## Formation energy, elastic constant C12, shear modulus and Poisson's ratio for a set of crystals that contain tin

Here we compare 12 crystals that contain tin. For each one the table gives the formation energy, elastic constant C12, shear modulus and Poisson's ratio. The values come from SevenNet-0 calculations in SevenNet 0.13.0.

```json
[
  {"crystal": "AlInGeSnO6 (R3)", "formation energy (eV/atom)": -1.7802, "C12 (GPa)": 119, "shear modulus (GPa)": 42.0, "Poisson's ratio": 0.35},
  {"crystal": "SiGeSn2O8 (I-4)", "formation energy (eV/atom)": -1.8119, "C12 (GPa)": 196, "shear modulus (GPa)": 43.2, "Poisson's ratio": 0.39},
  {"crystal": "Sn3TeSe2 (P-3m1)", "formation energy (eV/atom)": -0.4028, "C12 (GPa)": 21, "shear modulus (GPa)": 18.9, "Poisson's ratio": 0.30},
  {"crystal": "MgIn2SnO6 (P-6m2)", "formation energy (eV/atom)": -1.7049, "C12 (GPa)": 151, "shear modulus (GPa)": 31.3, "Poisson's ratio": 0.39},
  {"crystal": "SnO2 (I4_1/amd)", "formation energy (eV/atom)": -1.6237, "C12 (GPa)": 72, "shear modulus (GPa)": 39.8, "Poisson's ratio": 0.37},
  {"crystal": "GaCuSn2O6 (R3)", "formation energy (eV/atom)": -1.4080, "C12 (GPa)": 141, "shear modulus (GPa)": 48.9, "Poisson's ratio": 0.35},
  {"crystal": "Ca3SnO (Pm-3m)", "formation energy (eV/atom)": -1.6671, "C12 (GPa)": 37, "shear modulus (GPa)": 30.5, "Poisson's ratio": 0.26},
  {"crystal": "Li2SnF6 (P-31m)", "formation energy (eV/atom)": -2.7206, "C12 (GPa)": 32, "shear modulus (GPa)": 33.5, "Poisson's ratio": 0.25},
  {"crystal": "HfNiSn (half-Heusler)", "formation energy (eV/atom)": 0.2223, "C12 (GPa)": 99, "shear modulus (GPa)": 32.0, "Poisson's ratio": 0.38},
  {"crystal": "ZrSiGeSnO8 (I-4m2)", "formation energy (eV/atom)": -2.3163, "C12 (GPa)": 63, "shear modulus (GPa)": 79.4, "Poisson's ratio": 0.31},
  {"crystal": "V6SnSb (Pm-3)", "formation energy (eV/atom)": -0.1028, "C12 (GPa)": 122, "shear modulus (GPa)": 46.5, "Poisson's ratio": 0.36},
  {"crystal": "RbTlSnF6 (P3m1)", "formation energy (eV/atom)": -2.4870, "C12 (GPa)": 20, "shear modulus (GPa)": 8.0, "Poisson's ratio": 0.34}
]
```

The elastic constant C12 and the Poisson's ratio tend to rise together. A higher elastic constant C12 usually goes with a higher Poisson's ratio. An exception is GaCuSn2O6 against HfNiSn. Its elastic constant C12 is higher (141 GPa against 99 GPa), yet its Poisson's ratio is lower (0.35 against 0.38). We see the same break with Ca3SnO and RbTlSnF6. For Ca3SnO, the elastic constant C12 is 37 GPa and the Poisson's ratio is 0.26. For RbTlSnF6, the elastic constant C12 is 20 GPa and the Poisson's ratio is 0.34. So Ca3SnO has the higher elastic constant C12, yet its Poisson's ratio is lower.